Crystals of space group P3m1: c-axis product of resistivity and mean free path and density of states near the Fermi level

Collected here are 9 crystals of space group P3m1 together with their c-axis product of resistivity and mean free path and density of states near the Fermi level, as calculated in VASP with r2SCAN.

| crystal | c-axis product of resistivity and mean free path (×10⁻¹⁶ Ω m²) | DOS within 0.2 eV of the Fermi level (states/eV per atom) |
|---|---|---|
| InAg2Au | 12.8 | 0.21 |
| InAu2SnSb | 9.5 | 0.44 |
| TiTaC | 7.8 | 0.88 |
| AlMoN2 | 8.9 | 0.73 |
| AlWCN | 27.9 | 0.23 |
| AlWN2 | 7.9 | 0.65 |
| HfWCN | 138.0 | 0.37 |
| HfTiPC | 19.4 | 0.55 |
| NbSi2C3 | 18.2 | 0.45 |

Among these crystals, InAg2Au has the lowest density of states near the Fermi level, 0.21 states/eV per atom, and TiTaC the highest, 0.88 states/eV per atom. Crystals with a higher density of states near the Fermi level tend to have a smaller c-axis product of resistivity and mean free path. One exception is HfWCN, which has a higher density of states near the Fermi level than InAg2Au (0.37 states/eV per atom against 0.21 states/eV per atom) but a larger c-axis product of resistivity and mean free path (138.0 ×10⁻¹⁶ Ω m² against 12.8 ×10⁻¹⁶ Ω m²). HfTiPC and InAu2SnSb also go against the tendency. With 0.55 states/eV per atom for HfTiPC and 0.44 states/eV per atom for InAu2SnSb, HfTiPC has the higher density of states near the Fermi level, and yet its c-axis product of resistivity and mean free path of 19.4 ×10⁻¹⁶ Ω m² is larger than that of InAu2SnSb at 9.5 ×10⁻¹⁶ Ω m².